# Band gap and volume per atom for crystals that contain oxygen

Covered here: 12 crystals that contain oxygen, each with its band gap and volume per atom as calculated by PBE in SIESTA 5.4.2.

| crystal | structure | band gap (eV) | volume per atom (Å³) |
|---|---|---|---|
| Zr3HfO8 | C2/c | 4.0 | 11.540 |
| Ti2CO6 | C222 | 3.1 | 15.280 |
| Li2TiO3 | C2/c | 2.5 | 8.870 |
| Mg3ScGaO6 | R3m | 2.5 | 12.003 |
| P2O3 | Pccn | 2.3 | 15.308 |
| NaLiTa2O6 | Fm-3m | 2.2 | 12.476 |
| K2HgO2 | I4/mmm | 2.0 | 21.727 |
| La3Ti2N3O4 | I-4m2 | 1.0 | 13.605 |
| MgCdSnO3 | Pmm2 | 0.7 | 17.970 |
| CsHf2InO6 | P4/mmm | 0.2 | 14.382 |
| NbWO4 | P-42_1m | 0.0 | 11.747 |
| FeO | rock salt | 0.0 | 10.036 |

In this set, knowing the volume per atom of a crystal says little about its band gap. Similar volume per atom need not mean similar band gap: Zr3HfO8 (11.540 Å³, 4.0 eV) and NbWO4 (11.747 Å³, 0.0 eV) show this. Calculations of this kind do not show whether all of these crystals can be made. Some exist only on paper.